## Density and volume per atom of crystals that contain yttrium

We calculated density and volume per atom for 8 crystals that contain yttrium with PBE+D3(BJ), using the unnamed plane-wave code, and put the results in the table below. The mean atomic mass is fixed by the formula alone and isn't an output of the calculations.

```
crystal          mean atomic mass (u)  density (g/cm³)  volume per atom (Å³)
Y2CF2 (P-3m1)                      46            5.157                  14.7
Y2N (P4/mmm)                       64            5.448                  19.5
YN (rock salt)                     51            5.915                  14.4
YZr2 (R-3m)                        90            6.032                  24.9
YSb (rock salt)                   105            6.086                  28.7
YCu (CsCl type)                    76            6.300                  20.1
YTe (WC type)                     108            6.318                  28.4
YPt2S4 (P-3m1)                     87            7.783                  18.5
```

The range of volume per atom runs from 14.4 Å³ for YN up to 28.7 Å³ for YSb. Roughly speaking, crystals with a larger volume per atom tend to have a higher mean atomic mass too. It doesn't hold for Y2CF2 compared with YN. Its volume per atom is larger (14.7 Å³ against 14.4 Å³), yet its mean atomic mass, at 46 u, is lower than that of YN, at 51 u.